Ionisation energy, minimum direct gap and electron affinity across films with (001) faces

The table lists the ionisation energy, minimum direct gap and electron affinity of 14 films with (001) faces, calculated with WC in SIESTA 5.4.2. A relaxation with PBEsol provides the crystal structures used here.

| crystal | crystal structure | film | ionisation energy (eV) | minimum direct gap (eV) | electron affinity (eV) |
|---|---|---|---|---|---|
| SrWO4(001) | I4_1/a | 8.9 Å | 6.936 | 4.4 | 2.566 |
| LiNbO3(001) | C2/c | 14.7 Å | 5.939 | 2.8 | 3.133 |
| ZrO2(001) | – | 8 Å, O at the surface | 7.017 | 3.8 | 3.209 |
| ZrTiO4(001) | P2/c | 10.2 Å | 5.848 | 2.3 | 3.594 |
| CsSrBr3(001) | Pnma | 4.0 Å | 5.705 | 4.3 | 1.398 |
| NiP2(001) | Pa-3 | 5.4 Å | 5.020 | 0.4 | 4.868 |
| ZnSiO3(001) | C2/m | 5.5 Å | 7.075 | 2.7 | 4.386 |
| CdSe2O5(001) | C2/c | 13.1 Å | 6.572 | 3.1 | 3.563 |
| CaTe(001) | rock salt | 15.7 Å | 4.507 | 1.8 | 2.744 |
| PbS(001) | rock salt | 11.8 Å | 4.387 | 1.2 | 3.182 |
| TiCu4S4(001) | I-42m | 15.7 Å | 5.783 | 1.5 | 4.810 |
| SiGeN2O(001) | P2_1 | 19.2 Å | 6.431 | 3.1 | 3.608 |
| Na2SO4(001) | Fddd | 6.2 Å | 6.860 | 5.0 | 1.881 |
| ZrHfO4(001) | P2_1 | 15.6 Å | 4.253 | 3.4 | 0.851 |

In most pairs of crystals, the one with the larger minimum direct gap has the smaller electron affinity. SiGeN2O(001) and CaTe(001) go against this tendency: SiGeN2O(001) has the larger minimum direct gap (3.1 eV against 1.8 eV), yet its electron affinity is larger (3.608 eV against 2.744 eV). NiP2(001) shows the smallest minimum direct gap, 0.4 eV, and Na2SO4(001) the largest, 5.0 eV. The mean minimum direct gap is 3.4 eV for the 9 crystals that contain oxygen and 1.8 eV for all others.